The volume per atom, degree of spin polarisation near the Fermi level and Fermi velocity of 12 crystals of three elements were calculated with PBEsol in VASP and are gathered in the table that follows.

```
crystal	structure	volume per atom (Å³)	degree of spin polarisation (%)	mean Fermi velocity (×10⁵ m/s)
MnBe2Co	Heusler	9.03	26.79	4.555
CoRhRu2	Pmm2	12.66	4.98	3.418
Zn2RhRu	Heusler	13.24	38.18	3.309
MnCoSi	half-Heusler	12.75	40.74	3.222
CoNiPt2	Cmmm	12.82	58.89	3.021
MnCoNi	P3m1	10.20	3.43	2.561
GaFe2Co	Heusler	11.34	56.60	2.535
AlCo2Rh	Immm	11.95	64.19	2.396
NbMn2Al	Heusler	13.02	92.56	2.339
MnGaRh2	Heusler	13.30	86.58	2.183
FeCoPd2	Heusler	13.14	87.14	2.158
AlFe2W	Heusler	12.16	86.88	1.902
```

- The degree of spin polarisation near the Fermi level and the Fermi velocity largely move against each other, and a lower Fermi velocity is found mostly among the crystals whose degree of spin polarisation near the Fermi level is higher.
- Compare Zn2RhRu with MnCoNi. The former has the higher degree of spin polarisation near the Fermi level, 38.18 % against 3.43 %, but its Fermi velocity is higher, 3.309 ×10⁵ m/s against 2.561 ×10⁵ m/s.
- NbMn2Al and AlFe2W likewise run against the tendency, since NbMn2Al combines the higher degree of spin polarisation near the Fermi level of the two, 92.56 % versus 86.88 %, with a Fermi velocity of 2.339 ×10⁵ m/s that is higher than the 1.902 ×10⁵ m/s found for AlFe2W.
- The 3 crystals that contain aluminium have a mean degree of spin polarisation near the Fermi level of 81.21 %, while the remaining ones average 44.81 %.
- The highest degree of spin polarisation near the Fermi level in the set belongs to NbMn2Al (92.56 %), and the lowest belongs to MnCoNi (3.43 %).